Films that contain magnesium: mean nearest-neighbour distance, band gap and surface energy

Calculations with PBE in GPAW 26.7.0 gave the mean nearest-neighbour distance, band gap and surface energy listed here for 17 films that contain magnesium.

| crystal | crystal structure | film | mean nearest-neighbour distance (Å) | band gap (eV) | surface energy (J/m²) |
|---|---|---|---|---|---|
| MgIn(110) | P4/mmm | 6.9 Å | 3.1592 | 0.000 | 0.574 |
| SrCa2MgPb2(100) | Pmn2_1 | 10.2 Å | 3.0813 | 0.000 | 0.552 |
| NaMgAs(001) | P4/nmm | 21.6 Å | 2.8330 | 0.983 | 0.263 |
| MgZn(001) | C2/m | 13.8 Å | 2.7724 | 0.000 | 0.731 |
| Mg3Au(0001) | P6_3/mmc | 4.3 Å | 2.7685 | 0.000 | 0.815 |
| Li2MgGe2Sn(11-20) | R3m | 9.0 Å | 2.7035 | 0.000 | 0.538 |
| Mg2Cd3Te4Se(010) | Cm | 4.6 Å | 2.6862 | 2.272 | 0.217 |
| MgCuAs(001) | P4/nmm | 6.3 Å | 2.6860 | 0.000 | 0.559 |
| Mg2AsI(11-20) | R3m | 8.8 Å | 2.6092 | 1.342 | 0.253 |
| MgAl2Cu(001) | Cmcm | 3.6 Å | 2.5481 | 0.000 | 1.427 |
| MgSe(110) | zinc blende | 6.3 Å | 2.5370 | 2.566 | 0.467 |
| MgSiAs2(110) | I-42d | 10.5 Å | 2.4137 | 0.934 | 0.617 |
| MgZn2SeS2(100) | I-4m2 | 8.0 Å | 2.3543 | 2.298 | 0.415 |
| MgSn2O3(010) | P2_1/m | 6.0 Å | 2.0654 | 1.548 | 0.478 |
| Mg2ZnO3(001) | Immm | 9.1 Å | 2.0491 | 1.352 | 1.982 |
| Mg2Ti3O8(100) | C2/m | 14.6 Å | 1.9435 | 2.617 | 0.710 |
| MgSiN2(100) | Pna2_1 | 13.3 Å | 1.8040 | 2.190 | 1.848 |

The band gap and the mean nearest-neighbour distance tend to move in opposite directions: a larger band gap usually goes with a smaller mean nearest-neighbour distance. The tendency does not hold for NaMgAs(001) and MgCuAs(001). Although the band gap of NaMgAs(001), 0.983 eV, is larger than that of MgCuAs(001), 0.000 eV, its mean nearest-neighbour distance of 2.8330 Å is larger than the 2.6860 Å of MgCuAs(001). Mg2Cd3Te4Se(010) compared with MgSiAs2(110) gives a second exception. Its band gap is larger (2.272 eV against 0.934 eV), and its mean nearest-neighbour distance is nevertheless larger (2.6862 Å against 2.4137 Å). Mg2AsI(11-20) and Mg2ZnO3(001) show that a similar band gap need not mean a similar mean nearest-neighbour distance. The band gaps are 1.342 eV and 1.352 eV, the mean nearest-neighbour distances 2.6092 Å and 2.0491 Å.